### Results for crystals that contain iron: bulk modulus, shear modulus and formation energy

This table gives the bulk modulus, shear modulus and formation energy for 6 crystals that contain iron. The values come from calculations with PBE, done in the unnamed code.

```
crystal,structure,bulk modulus (GPa),shear modulus (GPa),formation energy (eV/atom)
Fe8CN,Fm-3m,87.15,23,0.04
FePd,R-3m,164.53,64,0.02
Fe2CoPd,P4/mmm,173.82,74,-0.03
AlFe3Co4,Im-3m,184.89,98,-0.19
Ti4CrFe2Ni,R3m,176.56,72,-0.29
Ti2MnFe,P4/mmm,180.79,84,-0.35
```

The formation energy and the bulk modulus tend to move in opposite directions. Where the formation energy is higher, the bulk modulus is mostly lower. Compare AlFe3Co4 with Ti4CrFe2Ni. The formation energy is higher for AlFe3Co4 (-0.19 eV/atom) than for Ti4CrFe2Ni (-0.29 eV/atom). Still, the bulk modulus of AlFe3Co4 is higher, at 184.89 GPa against 176.56 GPa. The formation energy is highest for Fe8CN, with 0.04 eV/atom. It is lowest for Ti2MnFe, with -0.35 eV/atom.